**Computed defect formation energy, outward shift of the neighbours and maximum shift of a host atom for a set of silicon vacancies in crystals that contain carbon**

The table lists the calculated defect formation energy, outward shift of the neighbours and maximum shift of a host atom of 20 silicon vacancies in crystals that contain carbon. All values were obtained with SevenNet-0 in SevenNet 0.13.0.

```
crystal     crystal structure                                       defect  defect formation energy (eV)  mean outward shift of neighbours (Å)  max. shift of a host atom (Å)
NbWSi2C4                 P3m1   Si vacancy (site 1 of 2), cell of 31 atoms                         7.450                                 0.160                          0.184
Si3SnC4                 P-43m                 Si vacancy, cell of 31 atoms                         7.917                                 0.172                          0.211
SiSnC2                   P3m1   Si vacancy (site 1 of 3), cell of 35 atoms                         7.188                                 0.371                          0.447
MoSiC2                    R3m                 Si vacancy, cell of 27 atoms                         4.891                                 0.316                          0.518
Si5SnC6                    R3   Si vacancy (site 3 of 3), cell of 23 atoms                         7.985                                 0.180                          0.194
SiC                 NiAs type                 Si vacancy, cell of 47 atoms                         1.026                                 0.087                          1.047
Si4GeSnC4                 I-4                 Si vacancy, cell of 39 atoms                         1.445                                 0.034                          1.731
Si5Ge2SnC4               P3m1   Si vacancy (site 3 of 5), cell of 35 atoms                        -0.203                                 0.176                          0.381
WSiC2                  P6_3mc                 Si vacancy, cell of 31 atoms                         5.304                                 0.173                          0.412
Si4GeSn2C5                 Cm   Si vacancy (site 4 of 4), cell of 23 atoms                         4.627                                 0.526                          0.975
TaSiC2                    R3m                 Si vacancy, cell of 27 atoms                         5.043                                 0.349                          0.360
Si4SnC5                  P3m1   Si vacancy (site 1 of 4), cell of 29 atoms                         8.174                                 0.224                          0.229
NbSi5C6                  P3m1   Si vacancy (site 5 of 5), cell of 47 atoms                         7.208                                 0.148                          0.167
Si5GeC6                  P3m1   Si vacancy (site 3 of 5), cell of 47 atoms                         8.181                                 0.144                          0.169
Si11C                      Cm  Si vacancy (site 2 of 11), cell of 35 atoms                         1.470                                -0.128                          0.310
SiGePbC                   R3m                 Si vacancy, cell of 27 atoms                        -0.070                                -2.361                          2.361
Ta3SiC4                 P-43m                 Si vacancy, cell of 31 atoms                         4.470                                 0.494                          0.494
Si3GeSnC3                P3m1   Si vacancy (site 1 of 3), cell of 31 atoms                         5.589                                 0.223                          0.525
Si6GeC5                    Cm   Si vacancy (site 4 of 6), cell of 23 atoms                         1.127                                 0.139                          0.411
Si10SnC                    Cm  Si vacancy (site 8 of 10), cell of 23 atoms                         1.991                                 0.326                          0.675
```

Ordering the crystals by maximum shift of a host atom shows that the defect formation energy is generally lower where the maximum shift of a host atom is larger. The Si vacancy in Si4GeSn2C5 and the Si vacancy in Si5Ge2SnC4 depart from this tendency. The maximum shift of a host atom of the Si vacancy in Si4GeSn2C5 is larger (0.975 Å against 0.381 Å), but its defect formation energy is higher (4.627 eV against -0.203 eV). The maximum shift of a host atom ranges from 0.167 Å for the Si vacancy in NbSi5C6 to 2.361 Å for the Si vacancy in SiGePbC.

The energies listed are for neutral defects, taking the pure elements as the source and sink of atoms.